For 20 crystals of three elements, the reflectance at 589 nm, extinction coefficient at 193 nm and onset of strong absorption were calculated in VASP 6.6.1 with HSE06, and the table collects the results.

```
crystal          structure  reflectance at 589 nm (%)  extinction coefficient at 193 nm  onset of absorption above 10 per μm (eV)
Li3NbO4              I-43m                      10.33                              0.38                                     6.160
Zn2SiO4              I-42d                       6.43                              0.17                                     6.159
LaInO3    cubic perovskite                      12.23                              1.33                                     5.350
GeSnO4                 I-4                       4.85                              0.49                                     5.230
Mg5HgO6              P-6m2                       6.91                              0.28                                     5.702
MgSiP2               I-42d                      23.89                              2.65                                     3.553
Al2TeS2             I4_1md                      16.84                              1.76                                     3.835
NaNbO3                P4mm                      12.33                              1.31                                     4.188
VCuO3                  R-3                      39.32                              1.36                                     1.903
Li3TaO4              I-43m                       9.46                              0.05                                     6.823
CaHF                P4/nmm                       5.80                              0.41                                     5.538
MgPbP2               I-42d                      36.18                              2.46                                     2.059
MgGeP2               I-42d                      25.60                              2.40                                     3.070
W3MoO12               I4mm                      17.84                              1.35                                     2.658
Ba2SnO4             I4/mmm                       9.96                              0.35                                     5.368
Sc3Ga5N8             I-4m2                      16.06                              1.59                                     4.650
Sc2Ge2O7              C2/m                       7.88                              0.01                                     6.908
LaYO3     cubic perovskite                      13.07                              1.43                                     4.900
MgAs3P                  Pc                      32.91                              2.68                                     2.363
Mg2AsP7                 P1                      28.33                              2.44                                     2.857
```

The reflectance at 589 nm ranged from 4.85 % for GeSnO4 to 39.32 % for VCuO3. Where the reflectance at 589 nm was higher, the onset of strong absorption was usually lower.

Li3NbO4 and GeSnO4 went against this. Li3NbO4 had the higher reflectance at 589 nm, 10.33 % against 4.85 %, but its onset of strong absorption, 6.160 eV, was higher than the 5.230 eV of GeSnO4. The tendency also failed for Li3TaO4 and CaHF. Here Li3TaO4 was the crystal with the higher reflectance at 589 nm, 9.46 % compared with 5.80 %, and still its onset of strong absorption was higher than that of CaHF: 6.823 eV against 5.538 eV. The mean reflectance at 589 nm was 29.38 % for the 5 crystals that contain phosphorus, against 12.62 % for the rest.